Computed bulk modulus, transverse speed of sound and shear modulus of crystals that contain oxygen

For 12 crystals that contain oxygen, I calculated the bulk modulus, transverse speed of sound and shear modulus with optPBE-vdW in VASP, and the results are in the table below.

```
crystal	structure	bulk modulus (GPa)	transverse speed of sound (km/s)	shear modulus (GPa)
MgO	rock salt	154.90	5.96	124.53
BaSiO3	cubic perovskite	178.74	4.42	123.06
KLiTa2O6	Fm-3m	193.14	4.19	114.87
CO	rock salt	162.64	6.30	114.59
Mg2GeSnO6	R3	151.71	4.05	84.39
CaO	rock salt	107.97	4.82	76.40
TaNbBi2O8	P2	110.70	2.46	49.97
CuScO2	R-3m	135.04	3.20	45.47
Sc2InCu3O6	C2/m	127.99	2.82	39.80
PbO	rock salt	87.90	1.95	38.40
ScIn2Cu3O6	C2/m	122.45	2.57	36.75
BaO	rock salt	71.16	2.50	36.71
```

Looking at transverse speed of sound, CO comes out highest at 6.30 km/s and PbO lowest at 1.95 km/s. Where the transverse speed of sound is higher, the shear modulus tends to be higher too. CO doesn't follow this. Its transverse speed of sound is higher than that of BaSiO3 (6.30 km/s against 4.42 km/s), yet its shear modulus, 114.59 GPa, is lower than the 123.06 GPa of BaSiO3. Likewise, CaO has a higher transverse speed of sound than KLiTa2O6, 4.82 km/s against 4.19 km/s, but a lower shear modulus, 76.40 GPa against 114.87 GPa.